### Calculated change in volume per atom and distance to the site's neighbours for point defects in crystals that contain sulfur

Each row of the table is one of 7 point defects in crystals that contain sulfur. The columns hold change in volume per atom and distance to the site's neighbours, and these were computed in VASP 6.6.1 with r2SCAN+D4.

| crystal | crystal structure | defect | change in volume (%) | mean distance to neighbours (Å) |
|---|---|---|---|---|
| Ga2TeS | P-6m2 | 25% Zn, +1.5% biaxial strain in the (0001) plane | -1.374 | 2.536 |
| Mg3Se2S | P-3m1 | 8.33% Al | -0.075 | 2.656 |
| SiS2 | CdI2 type | 5.56% Se | 1.174 | 2.421 |
| Ga4Te2SeS | P3m1 | Sb-doped, cell of 32 atoms | 1.285 | 2.613 |
| Hg2TeS | R3m | I-doped, cell of 28 atoms | 1.290 | 3.095 |
| Cd5Se4S | R3m | Sb-doped, cell of 30 atoms | 1.396 | 2.844 |
| Al2SeS | P-6m2 | Sb-doped, −2.25% biaxial strain in the (0001) plane, cell of 32 atoms | 1.916 | 2.662 |

The largest distance to the site's neighbours in this set belongs to I-doped Hg2TeS, and the smallest distance to the site's neighbours belongs to SiS2 with 5.56% Se. Their values are 3.095 Å and 2.421 Å. Most crystals with a larger distance to the site's neighbours also have a larger change in volume per atom. This is a tendency, not a strict rule. Not every pair fits. Compare I-doped Hg2TeS (distance to the site's neighbours 3.095 Å, change in volume per atom 1.290 %) with Sb-doped Al2SeS (distance to the site's neighbours 2.662 Å, change in volume per atom 1.916 %). The distance to the site's neighbours is larger for I-doped Hg2TeS, and yet the change in volume per atom is smaller. A useful pair is Mg3Se2S with 8.33% Al and Sb-doped Al2SeS. Their distance to the site's neighbours is almost equal (2.656 Å and 2.662 Å), but the change in volume per atom is -0.075 % for Mg3Se2S with 8.33% Al and 1.916 % for Sb-doped Al2SeS.